Each row is one of 7 copper-doped crystals, with its calculated substitution energy and maximum gap near the Fermi level. The method was PBEsol, and the program was Quantum ESPRESSO.

| crystal | crystal structure | defect | substitution energy (eV) | max. gap near the Fermi level (eV) |
|---|---|---|---|---|
| Al2O3 | R-3c | Cu-doped, cell of 40 atoms | 7.17 | 4.43 |
| MgO | rock salt | Cu-doped, cell of 32 atoms | 5.10 | 2.94 |
| ZnCr2O4 | I4_1/amd | Cu-doped, cell of 28 atoms | 1.85 | 1.18 |
| MgZn2S3 | R3m | Cu-doped, cell of 24 atoms | 1.80 | 1.98 |
| Mg2Zn4Se3S3 | P3m1 | Cu-doped, cell of 36 atoms | 1.79 | 1.42 |
| Pb7Te2S5 | C2/m | Cu-doped, cell of 28 atoms | 1.55 | 0.34 |
| Zn2TeS | R3m | Cu-doped, cell of 28 atoms | 0.95 | 0.43 |

Sort the rows by maximum gap near the Fermi level, and the substitution energy mostly rises along with it. One exception is Cu-doped MgZn2S3. Its maximum gap near the Fermi level is larger than that of Cu-doped ZnCr2O4, 1.98 eV against 1.18 eV. Yet its substitution energy is lower, 1.80 eV against 1.85 eV. Of the crystals, 4 contain sulfur. Their mean maximum gap near the Fermi level is 1.04 eV, against 2.85 eV for the others.